This record gives calculated outward shift of the neighbours and maximum shift of a host atom for 10 point defects in crystals that contain aluminium. The calculations were run in MACE with MACE-MPA-0.

| crystal | crystal structure | defect | mean outward shift of neighbours (Å) | max. shift of a host atom (Å) |
|---|---|---|---|---|
| AlGa2In3P6 | P3m1 | P vacancy (site 2 of 6), cell of 35 atoms | -0.41 | 0.452 |
| Al4SbAs2P | P3m1 | Al vacancy (next to 4 As), cell of 31 atoms | -0.18 | 0.200 |
| AlGa2N3 | Cm | Al-on-Ga antisite (site 3 of 4), cell of 24 atoms | -0.05 | 0.054 |
| TaNbAl6 | P4/mmm | Al vacancy (next to 8 Al, 2 Nb and 2 Ta), cell of 31 atoms | -0.04 | 0.105 |
| GaAlSb2 | Cm | Al-on-Ga antisite, −1.5% biaxial strain in the (11-20) plane, cell of 32 atoms | 0.00 | 0.017 |
| Al7Cu | R-3m | Al-on-Cu antisite, cell of 32 atoms | 0.04 | 0.100 |
| AlIr | CsCl type | Al-on-Ir antisite, cell of 32 atoms | 0.07 | 0.065 |
| AlGa2InO6 | R3 | Ga vacancy (site 1 of 2), cell of 39 atoms | 0.16 | 0.251 |
| ScAlN2 | R3m | Sc vacancy, cell of 27 atoms | 0.17 | 0.273 |
| Al2GaInN4 | Pm | Al vacancy (site 1 of 2), cell of 31 atoms | 0.37 | 0.410 |

The maximum shift of a host atom was largest for the P vacancy in AlGa2In3P6 (0.452 Å) and smallest for the Al-on-Ga antisite in GaAlSb2 (0.017 Å). No clear relation between the maximum shift of a host atom and the outward shift of the neighbours was found in this table. Of the entries, 3 contain indium. Their mean maximum shift of a host atom was 0.371 Å, against 0.116 Å for the others.